The table lists the volume per atom, median optical transition energy and density of 14 crystals that contain magnesium, calculated with HSE06 in VASP 6.6.1.

| crystal | volume per atom (Å³) | median optical transition energy (eV) | density (g/cm³) |
|---|---|---|---|
| MgO (rock salt) | 9.3 | 13.6 | 3.616 |
| Mg4ZnSnO6 (P-3m1) | 10.3 | 4.9 | 5.046 |
| Mg5CdO6 (P-6m2) | 12.0 | 11.8 | 3.817 |
| MgBeGe2P4 (I-4) | 19.6 | 5.5 | 3.205 |
| Mg2ZnAs2 (P3m1) | 20.1 | 4.4 | 4.368 |
| MgAs2P2 (P2_1/c) | 21.5 | 5.1 | 3.649 |
| MgGeP2 (I-42d) | 21.9 | 5.4 | 3.006 |
| Mg3ZnS4 (P-43m) | 21.9 | 8.2 | 2.521 |
| MgAs4 (P2_1/c) | 23.3 | 4.5 | 4.624 |
| Mg3ZnSe2S2 (Cmm2) | 23.6 | 7.6 | 3.165 |
| Mg5HgSe2S4 (P3m1) | 24.3 | 7.5 | 3.457 |
| MgPb2SeS2 (I4/mmm) | 24.8 | 4.4 | 6.486 |
| Mg3ZnSe4 (P-43m) | 25.5 | 7.1 | 3.701 |
| MgPbP2 (I-42d) | 26.2 | 4.1 | 4.649 |

The density mostly falls as the median optical transition energy rises: a higher median optical transition energy tends to mean a lower density. One exception is Mg5CdO6. Its median optical transition energy is higher than that of MgGeP2, 11.8 eV against 5.4 eV, but its density is higher, 3.817 g/cm³ against 3.006 g/cm³. Likewise, MgO combines a higher median optical transition energy than Mg3ZnSe2S2 (13.6 eV against 7.6 eV) with a higher density (3.616 g/cm³ against 3.165 g/cm³). Averaged over the 3 crystals that contain oxygen, the median optical transition energy is 10.1 eV, against 5.8 eV for the others. The median optical transition energy is highest for MgO and lowest for MgPbP2, at 13.6 eV and 4.1 eV.